**Results for crystals that contain germanium: Young's modulus, longitudinal speed of sound, Debye temperature and Poisson's ratio**

This table contains 10 crystals that contain germanium together with their Young's modulus, longitudinal speed of sound, Debye temperature and Poisson's ratio. None of the values were taken from elsewhere, since I calculated all of them with MACE-MPA-0 in MACE.

```
crystal,Young's modulus (GPa),longitudinal speed of sound (km/s),elastic Debye temperature (K),Poisson's ratio
Cs4GePb3Br12 (Im-3m),23,2.73,137.4,0.312
Ge3Sn2Te4Se (R3m),33,2.74,157.3,0.302
Ge3Sn9O16 (C222),55,3.91,250.7,0.350
Si4Ge3Sn3 (Imm2),61,4.56,255.0,0.341
Ni2PtRuGe4 (Pm),136,4.58,310.1,0.333
CeNi4Ge (Cmmm),158,5.15,360.2,0.325
ZrHfTiGeO8 (I-4),89,6.03,331.8,0.425
Ti2Ni2SiGe (P2_1/m),205,6.49,491.4,0.288
ZrGe2SnO8 (C222),147,6.56,463.3,0.338
GePN3 (Amm2),262,8.90,739.6,0.247
```

As far as I can see, the Debye temperature tends to be higher where the Young's modulus is higher, with some exceptions. I noticed at least one case that does not fit. With 136 GPa, the Young's modulus of Ni2PtRuGe4 is higher than the 89 GPa of ZrHfTiGeO8, but the Debye temperature of Ni2PtRuGe4 is lower, at 310.1 K against 331.8 K. If I only take the 4 crystals that contain tin, the mean Young's modulus is 74 GPa. The other crystals give a mean of 146 GPa.